Calculated density and mean nearest-neighbour distance are given here for 16 crystals with the rock-salt structure. The method is r2SCAN, and the program is the unnamed code.

```
crystal  density (g/cm³)  mean nearest-neighbour distance (Å)
HgO                12.56                                 2.43
TaGe               11.79                                 2.61
ThAs                9.38                                 3.01
CdAs                7.06                                 2.80
ZrC                 6.56                                 2.36
CeS                 6.22                                 2.84
FeO                 6.15                                 2.13
CdS                 5.92                                 2.73
VH                  5.72                                 1.96
LaS                 5.56                                 2.94
SrTe                4.74                                 3.35
AlAs                4.66                                 2.63
VSi                 4.55                                 2.43
LiI                 4.08                                 3.01
KF                  2.57                                 2.66
LiCl                2.11                                 2.56
```

Sorting the table by the density does not bring the mean nearest-neighbour distances into any clear order. For CeS the density is 6.22 g/cm³, close to the 6.15 g/cm³ of FeO. The mean nearest-neighbour distance of CeS, 2.84 Å, differs clearly from the 2.13 Å of FeO.